**Calculated net spin moment per atom and formation energy across crystals of four elements**

Calculations with PBE in GPAW 26.7.0 supply the net spin moment per atom and formation energy of the 15 crystals of four elements gathered in the following table.

| crystal | net moment per atom (μB) | formation energy (eV/atom) |
|---|---|---|
| TaFePb2O6 (P4/mmm) | 0.415 | -1.7243 |
| MnFe4Ni3Pt2 (P4mm) | 1.726 | -0.0893 |
| SrCaVO4 (I4mm) | 0.122 | -2.7193 |
| HfTi2MoO8 (P422) | 0.167 | -2.6888 |
| HfZnCu2O4 (P-3m1) | 0.000 | -1.3892 |
| MnGaNiPt (F-43m) | 1.038 | -0.3700 |
| RbKMnF4 (I4mm) | 0.714 | -2.5702 |
| MnCoBi2Sb2 (Pm) | 0.394 | 0.0518 |
| ScRuBi2O6 (R3) | 0.100 | -1.5907 |
| K2FeAgF6 (Fm-3m) | 0.500 | -2.2204 |
| CaCdFe4O8 (R3m) | 0.572 | -1.3845 |
| BaFeAuAs2 (I-4m2) | 0.000 | -0.4793 |
| MnFe4Ni3Pt2 (Pm) | 1.705 | -0.1066 |
| Zr2FeCuO6 (R3) | 0.500 | -2.2566 |
| Zn2FeRu3Pb2 (I4mm) | 0.372 | 0.3667 |

No clear connection between the formation energy and the net spin moment per atom appears in these data.